Poisson's ratio, density of states near the Fermi level and Debye temperature for crystals of three elements

Here are Poisson's ratio, density of states near the Fermi level and Debye temperature for 12 crystals of three elements. The calculations used vdW-DF-cx and were carried out in SIESTA 5.4.2. The mean atomic mass follows directly from the formula of each crystal.

\begin{tabular}{lrrrrr}
\hline
crystal & structure & mean atomic mass (u) & Poisson's ratio & DOS within 0.2 eV of the Fermi level (states/eV per atom) & elastic Debye temperature (K) \\
\hline
HfMoN2 & P-6m2 & 75.61 & 0.3108 & 0.6 & 509 \\
HfWN2 & P-6m2 & 97.59 & 0.2767 & 0.3 & 497 \\
InWO4 & Cmmm & 60.44 & 0.3351 & 0.2 & 424 \\
Ta2VMn & P2/m & 116.94 & 0.3354 & 0.9 & 338 \\
Zn2NiCu & Pmmm & 63.25 & 0.3803 & 0.4 & 311 \\
LiIn2Rh & Heusler & 84.87 & 0.3212 & 0.4 & 278 \\
LiMgSb & half-Heusler & 51.00 & 0.3193 & 0.2 & 250 \\
LuTlCu2 & Heusler & 126.61 & 0.3155 & 0.3 & 248 \\
LiMgAl & half-Heusler & 19.41 & 0.4088 & 0.5 & 240 \\
KHgCl3 & cubic perovskite & 69.21 & 0.3638 & 0.0 & 199 \\
LiLuCu2 & Heusler & 77.25 & 0.4187 & 0.7 & 173 \\
HgPbTe2 & R-3m & 165.75 & 0.3652 & 0.3 & 138 \\
\hline
\end{tabular}

The Poisson's ratio ranges from 0.2767 for HfWN2 to 0.4187 for LiLuCu2. Crystals with a higher Debye temperature mostly have a lower Poisson's ratio. Ta2VMn and LuTlCu2 are one exception to this. The Debye temperature of Ta2VMn is higher (338 K against 248 K). Its Poisson's ratio is higher (0.3354 against 0.3155).